The table below lists the electronic permittivity, maximum zone-centre phonon frequency without LO shift, formation energy and effective hole mass of 9 crystals of space group P-4m2, calculated at the PBEsol level with VASP 6.6.1.

```
crystal,electronic relative permittivity,"max. phonon at Γ, no LO shift (cm⁻¹)",formation energy (eV/atom),hole mass (mₑ)
HfSiO4,4.88,779,-2.772,3.4
Hf2SiGeO8,4.05,828,-2.816,3.2
HfSnO4,5.25,685,-2.636,1.7
NbInO4,6.60,651,-2.250,1.6
YCuS2,7.65,316,-1.205,1.5
ScNbO4,6.86,659,-3.082,1.2
YInN2,7.28,558,-0.767,1.0
SiC3,7.24,1051,0.408,0.4
Al4As3P,9.23,426,-0.465,0.3
```

Across the table, the electronic permittivity generally runs opposite to the maximum zone-centre phonon frequency without LO shift: where the maximum zone-centre phonon frequency without LO shift is higher, the electronic permittivity is usually lower. For SiC3 and HfSnO4 the tendency does not hold. With 1051 cm⁻¹, the maximum zone-centre phonon frequency without LO shift of SiC3 is higher than the 685 cm⁻¹ of HfSnO4, yet its electronic permittivity, 7.24, is higher than 5.25.